Computed shear modulus and maximum zone-centre phonon frequency without LO shift of selected crystals that contain molybdenum

The table below lists the shear modulus and maximum zone-centre phonon frequency without LO shift of 11 crystals that contain molybdenum, all calculated with PET-OMat-S in UPET.

| crystal | structure | shear modulus (GPa) | max. phonon at Γ, no LO shift (cm⁻¹) |
|---|---|---|---|
| MoB2 | P6_3/mmc | 216 | 900 |
| MoS2O9 | Cmmm | 123 | 858 |
| Ta2MoCN2 | Amm2 | 163 | 735 |
| AlMoN2 | P-3m1 | 199 | 723 |
| WMo3N4 | P3m1 | 205 | 612 |
| WMoN2 | Pnnm | 223 | 608 |
| ZrNb2Mo3N6 | P3m1 | 65 | 607 |
| NbMoSi | P-62m | 112 | 444 |
| TiMo3 | Cmmm | 73 | 245 |
| TaW4Mo3 | Cmmm | 117 | 233 |
| AgPtMo2 | Pmm2 | 63 | 222 |

In most cases a higher maximum zone-centre phonon frequency without LO shift goes with a higher shear modulus. MoS2O9 and WMoN2 are a case where the tendency fails, since MoS2O9 has the higher maximum zone-centre phonon frequency without LO shift (858 cm⁻¹ compared with 608 cm⁻¹) but a shear modulus that is lower (123 GPa compared with 223 GPa). Another case that does not fit is ZrNb2Mo3N6 against TaW4Mo3. Although ZrNb2Mo3N6 has the higher maximum zone-centre phonon frequency without LO shift, at 607 cm⁻¹ rather than 233 cm⁻¹, its shear modulus of 65 GPa is lower than the 117 GPa calculated for TaW4Mo3. The shear modulus is highest for WMoN2, at 223 GPa, and lowest for AgPtMo2, at 63 GPa. Averaged over the 3 crystals that contain tungsten, the shear modulus is 182 GPa, compared with 127 GPa for the rest. WMoN2 (maximum zone-centre phonon frequency without LO shift 608 cm⁻¹) and ZrNb2Mo3N6 (maximum zone-centre phonon frequency without LO shift 607 cm⁻¹) are nearly identical in maximum zone-centre phonon frequency without LO shift but not in shear modulus, which is 223 GPa and 65 GPa respectively.